**Table of density and volume per atom for crystals of space group P6/mmm**

Here 10 crystals of space group P6/mmm are listed with density and volume per atom. These values were calculated in the unnamed code with PBE. Mean atomic masses come from the chemical formula alone.

```
crystal,density (g/cm³),volume per atom (Å³),mean atomic mass (u)
K5P3,0.9,66.08,36.05
Na3H,1.0,29.54,17.49
Al6W,2.4,34.18,49.39
K4CuPb,2.9,40.08,71.19
Ge2F3,3.2,20.68,40.45
TaAl3O,4.4,20.97,55.58
FeSi,5.4,13.01,41.97
Sn2F,6.2,22.75,85.47
SnBiO2,6.9,21.66,89.92
Ta2Ag,14.1,18.38,156.59
```

The density and the volume per atom tend to move in opposite directions in this table. Compare Sn2F with Ge2F3. The density of Sn2F is higher: 6.2 g/cm³ against 3.2 g/cm³. The volume per atom of Sn2F is larger: 22.75 Å³ against 20.68 Å³.

The atoms of Sn2F weigh 85.47 u on average. Those of Ge2F3 weigh 40.45 u. This is why Sn2F is denser, even with more room per atom. Density is the mean atomic mass divided by the volume per atom. K4CuPb and Na3H likewise run against the tendency. The density of K4CuPb, 2.9 g/cm³, is higher than that of Na3H, 1.0 g/cm³. The volume per atom of K4CuPb, 40.08 Å³, is still larger than that of Na3H, 29.54 Å³. The mean atomic mass of K4CuPb is 71.19 u. That of Na3H is 17.49 u. This difference outweighs the larger volume per atom of K4CuPb. As a result, K4CuPb is the denser crystal. The volume per atom ranges from 13.01 Å³ for FeSi to 66.08 Å³ for K5P3.